Volume per atom and density across crystals that contain germanium

Here are 13 crystals that contain germanium, each with its volume per atom and density as calculated with PET-MAD-S 1.6 in UPET.

```
crystal            volume per atom (Å³)  density (g/cm³)
SiGeAs2O (Cc)                      20.8             4.25
SiGeSn2O8 (R3m)                    23.2             2.78
Mo2SiGe3 (Amm2)                    14.6             8.32
Si5GeC6 (P3m1)                     10.6             3.72
Cd4Ge3SnAs8 (C2)                   26.0             5.52
Cd4SiGeO8 (P2/m)                   11.1             7.23
GeSnSeS (P4/mmm)                   23.7             5.29
Cu2GeSbP (P4mm)                    18.8             6.22
Si4GeSn3 (Cm)                      25.7             4.37
GeSn2N4 (Pm)                       15.1             5.75
Si2GeSb4 (P2_1/m)                  32.8             4.45
Si3Ge4Pb (R3m)                     23.8             5.08
GeSn5 (Cm)                         33.4             5.52
```

The density does not follow the volume per atom in any clear way. The density follows from two numbers: the mean atomic mass and the volume per atom. Mass in u over volume in Å³, times 1.6605, gives g/cm³. By volume per atom, GeSn5 comes out on top with 33.4 Å³ and Si5GeC6 at the bottom with 10.6 Å³.